For 18 crystals of space group P4/mmm, we calculated the mean nearest-neighbour distance and formation energy with PBE in VASP 6.6.1, and the results are collected below. The mean atomic mass was worked out from the formula of each crystal, not from the calculations.

```
crystal     mean atomic mass (u)  mean nearest-neighbour distance (Å)  formation energy (eV/atom)
SnPbB12                    32.55                                1.905                        0.14
AgRh3                     104.15                                2.684                        0.13
SrZnH4                     26.17                                2.177                        0.09
Nb2NiWMo4                 101.52                                2.738                        0.07
InFeCo2                    72.13                                2.536                        0.05
AlCu2Mo                    62.51                                2.579                        0.00
ZnAlNi6C2                  46.85                                2.035                       −0.16
Mn2FePd9                   93.63                                2.749                       −0.19
Al5Cu3Ru2                  52.77                                2.569                       −0.42
ZrPdSi2                    63.45                                2.780                       −0.56
CaCd2PbO4                  67.01                                2.323                       −1.24
CaSnSO2                    44.57                                2.310                       −1.53
Ca2CuAsO4                  35.33                                2.133                       −1.74
BaYCu2O5                   48.15                                2.115                       −1.89
BaLi2YO5                   35.57                                2.075                       −2.00
La3MnAl2O9                 44.64                                2.068                       −3.06
La2LuAlO6                  57.58                                2.112                       −3.22
YbLaTi2O6                  50.37                                2.105                       −3.25
```

The mean nearest-neighbour distance ranges from 1.905 Å for SnPbB12 up to 2.780 Å for ZrPdSi2. Crystals with a larger mean nearest-neighbour distance mostly show a higher mean atomic mass as well, with some exceptions. This does not hold for SrZnH4 and ZnAlNi6C2. The mean nearest-neighbour distance of SrZnH4 is larger (2.177 Å against 2.035 Å), but its mean atomic mass of 26.17 u is lower than the 46.85 u of ZnAlNi6C2.